This table collects calculated transverse speed of sound and refractive index for 15 crystals that contain oxygen, obtained with PBEsol in VASP 6.6.1.

| crystal | structure | transverse speed of sound (km/s) | long-wavelength refractive index |
|---|---|---|---|
| BaCaTi2O6 | Fm-3m | 4.752 | 2.562 |
| HfSi2GeO8 | P-1 | 4.741 | 2.047 |
| Li2MoGeO6 | R-3 | 4.707 | 2.486 |
| ScNbGe2O8 | I-4m2 | 4.092 | 2.249 |
| Ba2HfTiO6 | P4/mmm | 3.886 | 2.366 |
| ZrHfSiGeO8 | I-4 | 3.816 | 2.152 |
| LiNbO3 | R3c | 3.793 | 2.342 |
| YAlGaInO6 | R3 | 3.668 | 2.098 |
| ScAlGaInO6 | Cm | 3.607 | 1.991 |
| CaCO3 | R-3c | 3.458 | 1.671 |
| Na8SO3 | Pm-3m | 3.257 | 1.859 |
| NaInO2 | R-3m | 3.210 | 1.979 |
| PbAs2O6 | P-31m | 2.994 | 2.134 |
| Ba4S3O | Pm-3m | 2.450 | 2.230 |
| CdSO4 | I-4 | 1.058 | 1.549 |

The highest transverse speed of sound belongs to BaCaTi2O6, at 4.752 km/s, while CdSO4 has the lowest, at 1.058 km/s. Crystals with a higher refractive index mostly have a higher transverse speed of sound as well. LiNbO3 goes against this tendency: its refractive index is higher than that of HfSi2GeO8 (2.342 against 2.047), yet its transverse speed of sound is lower (3.793 km/s against 4.741 km/s). Another exception is found for Ba4S3O. With 2.230, its refractive index is higher than the 1.991 of ScAlGaInO6, but its transverse speed of sound (2.450 km/s) is lower than that of ScAlGaInO6 (3.607 km/s). Although ScNbGe2O8 and Ba4S3O are close in refractive index (2.249 against 2.230), their transverse speeds of sound are clearly apart: 4.092 km/s for ScNbGe2O8 and 2.450 km/s for Ba4S3O.